For 12 crystals of space group I4/mmm, the elastic constant C13, elastic constant C33, Young's modulus and elastic constant C12 were calculated with MACE-MPA-0. The calculations were run in MACE, and the results are collected in the table.

| crystal | C13 (GPa) | C33 (GPa) | Young's modulus (GPa) | C12 (GPa) |
|---|---|---|---|---|
| Sr4As2O | 26.0 | 82 | 72.0 | 23.9 |
| TaMn4Al8 | 51.5 | 192 | 182.6 | 42.4 |
| Sr2WO4 | 76.9 | 171 | 139.1 | 76.4 |
| ThCo2Si2 | 104.9 | 244 | 206.2 | 91.5 |
| ScGa4Mo2 | 87.9 | 288 | 155.7 | 121.3 |
| YAgPt2O4 | 93.7 | 497 | 118.1 | 169.5 |
| VCo3 | 171.8 | 311 | 273.9 | 177.1 |
| Hf4TaC5 | 145.4 | 624 | 531.7 | 180.4 |
| Sc2CuO4 | 24.8 | 238 | 115.0 | 188.6 |
| Zr2Hf3N5 | 154.0 | 498 | 328.5 | 218.4 |
| TaCo2W2 | 186.1 | 373 | 224.1 | 244.8 |
| ZrNb2CN2 | 159.0 | 554 | 164.3 | 270.2 |

- In general, the elastic constant C13 is higher where the Young's modulus is higher.
- This does not hold for every pair. TaMn4Al8 has a higher Young's modulus than YAgPt2O4 (182.6 GPa against 118.1 GPa), but a lower elastic constant C13 (51.5 GPa against 93.7 GPa).
- The tendency is also broken by Hf4TaC5 and TaCo2W2. With 531.7 GPa, the Young's modulus of Hf4TaC5 is higher than the 224.1 GPa of TaCo2W2, whereas its elastic constant C13 of 145.4 GPa is lower than the 186.1 GPa of TaCo2W2.
- The 4 crystals that contain oxygen have a mean Young's modulus of 111.0 GPa, the others one of 258.4 GPa.
- Among the listed crystals, the Young's modulus is highest for Hf4TaC5, at 531.7 GPa, and lowest for Sr4As2O, at 72.0 GPa.